# Defect formation energy and maximum gap near the Fermi level of point defects in crystals that contain arsenic: Calculated Values

The table lists the defect formation energy and maximum gap near the Fermi level of 9 point defects in crystals that contain arsenic, calculated with PBE in Quantum ESPRESSO 7.5.

| crystal | crystal structure | defect | defect formation energy (eV) | max. gap near the Fermi level (eV) |
|---|---|---|---|---|
| KMgAs | P4/nmm | As vacancy, cell of 23 atoms | 3.612 | 0.682 |
| Ga4As3P | I-42m | As vacancy (site 2 of 2), cell of 31 atoms | 3.001 | 0.494 |
| Al3As2P | Cm | P interstitial, cell of 37 atoms | 2.967 | 0.634 |
| Al2AsP | R3m | P-on-Al antisite (next to 3 As and 1 P), cell of 64 atoms | 2.747 | 0.711 |
| AlGa2As2P | I-4m2 | As-on-Al antisite, cell of 30 atoms | 2.328 | 0.534 |
| GaInAsP | R3m | H interstitial, −0.75% biaxial strain in the (0001) plane, cell of 29 atoms | 1.576 | 0.204 |
| LiBeAs | P4/nmm | Li vacancy, cell of 47 atoms | 1.386 | 1.069 |
| Al3GaAs2P2 | Pm | As-on-P antisite (next to 3 Al and 1 Ga), cell of 32 atoms | 0.265 | 1.444 |
| Ga3InAsP3 | P3m1 | P-on-As antisite, cell of 32 atoms | -0.145 | 0.607 |

In this table, the maximum gap near the Fermi level and the defect formation energy show no clear relation. Split by whether they contain gallium, the crystals differ in mean defect formation energy: 1.405 eV for those 5, 2.678 eV for the others.

All defects are neutral, with energies given for atoms exchanged with the pure elements.